Maximum zone-centre phonon frequency without LO shift, minimum optical phonon frequency and mean nearest-neighbour distance for a set of crystals of two elements

The table below lists the maximum zone-centre phonon frequency without LO shift, minimum optical phonon frequency and mean nearest-neighbour distance of 15 crystals of two elements, all calculated with SevenNet-l3i5 in SevenNet.

```
crystal   structure  max. phonon at Γ, no LO shift (cm⁻¹)  min. optical phonon at Γ (cm⁻¹)  mean nearest-neighbour distance (Å)
ZnSe         P6_3mc                                214.24                               38                                 2.49
SnO2         rutile                                723.77                              112                                 2.09
InNi3        I4/mmm                                239.22                              126                                 2.61
YSn3     Cu3Au type                                103.67                               40                                 3.34
BaAl4        I4/mmm                                298.57                               34                                 2.87
Si3N4        P6_3/m                               1017.28                              162                                 1.74
YPt3     Cu3Au type                                193.65                              101                                 2.92
CoCu        WC type                                293.90                              125                                 2.50
CoCu7         P-6m2                                272.56                              110                                 2.54
LaH2       fluorite                                828.12                              447                                 2.45
Al4Ni3         C2/m                                404.37                              118                                 2.39
CdO        wurtzite                                420.93                               58                                 2.23
Ta2Br          C2/m                                159.80                               42                                 2.77
RuTe2          Pa-3                                191.45                               67                                 2.68
MgO        wurtzite                                510.01                              184                                 1.99
```

In most cases, a crystal whose mean nearest-neighbour distance is larger has a lower maximum zone-centre phonon frequency without LO shift. Not every pair follows this. The maximum zone-centre phonon frequency without LO shift of BaAl4 (298.57 cm⁻¹) is higher than that of ZnSe (214.24 cm⁻¹), even though BaAl4 has a larger mean nearest-neighbour distance, 2.87 Å against 2.49 Å. Of the crystals in the table, Si3N4 has the highest maximum zone-centre phonon frequency without LO shift, at 1017.28 cm⁻¹, and YSn3 has the lowest, at 103.67 cm⁻¹.